Results for films with (010) faces: density of states near the Fermi level and work function

For 14 films with (010) faces we calculated density of states near the Fermi level and work function with PBEsol, using CP2K 2026.2, and collected the results in the table. Before these calculations, the structures were relaxed with PBE.

```json
[
  {"crystal": "Nb2AsP(010)", "crystal structure": "Imm2", "film": "6.9 Å", "DOS within 0.2 eV of the Fermi level (states/eV per atom)": 0.591, "work function (eV)": 4.78},
  {"crystal": "NiPtSiGe(010)", "crystal structure": "P2_1/m", "film": "5.4 Å", "DOS within 0.2 eV of the Fermi level (states/eV per atom)": 0.582, "work function (eV)": 4.67},
  {"crystal": "PdSi(010)", "crystal structure": "Pnma", "film": "6.9 Å", "DOS within 0.2 eV of the Fermi level (states/eV per atom)": 0.356, "work function (eV)": 4.66},
  {"crystal": "CoNiSi2(010)", "crystal structure": "Pmc2_1", "film": "11.6 Å", "DOS within 0.2 eV of the Fermi level (states/eV per atom)": 0.504, "work function (eV)": 4.19},
  {"crystal": "Hf2TiWC4(010)", "crystal structure": "C2/m", "film": "7.9 Å", "DOS within 0.2 eV of the Fermi level (states/eV per atom)": 0.299, "work function (eV)": 3.82},
  {"crystal": "Ca2ZnPt(010)", "crystal structure": "Amm2", "film": "6.3 Å", "DOS within 0.2 eV of the Fermi level (states/eV per atom)": 0.447, "work function (eV)": 3.30},
  {"crystal": "NiCu5(010)", "crystal structure": "C2/m", "film": "7.2 Å", "DOS within 0.2 eV of the Fermi level (states/eV per atom)": 0.433, "work function (eV)": 4.75},
  {"crystal": "ZrHf4N5(010)", "crystal structure": "Immm", "film": "6.8 Å", "DOS within 0.2 eV of the Fermi level (states/eV per atom)": 0.353, "work function (eV)": 2.30},
  {"crystal": "NbWSi2Ge2(010)", "crystal structure": "Amm2", "film": "9.4 Å", "DOS within 0.2 eV of the Fermi level (states/eV per atom)": 0.577, "work function (eV)": 4.29},
  {"crystal": "Mn2WB4(010)", "crystal structure": "Immm", "film": "7.7 Å", "DOS within 0.2 eV of the Fermi level (states/eV per atom)": 0.467, "work function (eV)": 5.08},
  {"crystal": "PdSe2(010)", "crystal structure": "Pa-3", "film": "6.3 Å", "DOS within 0.2 eV of the Fermi level (states/eV per atom)": 0.262, "work function (eV)": 5.25},
  {"crystal": "AlNiCu(010)", "crystal structure": "–", "film": "7 Å, Al at the surface", "DOS within 0.2 eV of the Fermi level (states/eV per atom)": 0.504, "work function (eV)": 4.69},
  {"crystal": "HfMoP2(010)", "crystal structure": "Imm2", "film": "5.1 Å", "DOS within 0.2 eV of the Fermi level (states/eV per atom)": 0.689, "work function (eV)": 4.45},
  {"crystal": "ZrHfNiP(010)", "crystal structure": "P2_1/m", "film": "7.2 Å", "DOS within 0.2 eV of the Fermi level (states/eV per atom)": 0.837, "work function (eV)": 3.80}
]
```

Knowing the density of states near the Fermi level of a crystal in this table tells little about its work function. Compare PdSi(010) and ZrHf4N5(010). Their densities of states near the Fermi level are nearly equal (0.356 states/eV per atom against 0.353 states/eV per atom), yet the work function of PdSi(010) is 4.66 eV and that of ZrHf4N5(010) is 2.30 eV.